**Calculated distance to the site's neighbours, density of states near the Fermi level and change in volume per atom of point defects in crystals that contain zirconium**

Below are calculated values of distance to the site's neighbours, density of states near the Fermi level and change in volume per atom for 11 point defects in crystals that contain zirconium. All calculations used PBE in VASP 6.6.1.

```
crystal   crystal structure                                            defect  mean distance to neighbours (Å)  DOS within 0.4 eV of the Fermi level (states/eV per atom)  change in volume (%)
SrZrIn6              P4/mmm                                          8.33% Al                            3.254                                                      0.509                 -2.05
Zr                      hcp                                          6.25% Hf                            3.199                                                      1.112                 -0.25
ZrTi2H3                Ama2                        Sn-doped, cell of 24 atoms                            2.990                                                      0.581                 -1.85
ZrAl3                I4/mmm                        Sn-doped, cell of 32 atoms                            2.981                                                      0.281                  1.36
ZrSi                   Pnma  25% Nb, −0.75% biaxial strain in the (010) plane                            2.742                                                      0.400                 -1.85
ZrTiSi2              P2_1/m   12.5% Zn, +1% biaxial strain in the (100) plane                            2.717                                                      0.486                  0.72
ZrC               rock salt                         P-doped, cell of 32 atoms                            2.488                                                      0.176                  2.54
ZrHf2C2N               P3m1  25% Sn, +2.4% biaxial strain in the (0001) plane                            2.404                                                      0.226                  0.66
ZrHfN2                 C2/m                                           6.25% O                            2.366                                                      0.326                  0.18
ZrN                  I4/mmm    6.25% C, −3% biaxial strain in the (001) plane                            2.251                                                      0.303                  0.15
ZrWN2                   P-6                                          11.1% Ti                            2.187                                                      0.164                 -1.18
```

The distance to the site's neighbours is largest for SrZrIn6 with 8.33% Al, at 3.254 Å, and smallest for ZrWN2 with 11.1% Ti, at 2.187 Å. Sorting by density of states near the Fermi level shows a tendency: a higher density of states near the Fermi level is usually paired with a larger distance to the site's neighbours. The tendency does not hold for ZrN with 6.25% C and P-doped ZrC. Although ZrN with 6.25% C has the higher density of states near the Fermi level, 0.303 states/eV per atom against 0.176 states/eV per atom, its distance to the site's neighbours of 2.251 Å is smaller than the 2.488 Å of P-doped ZrC.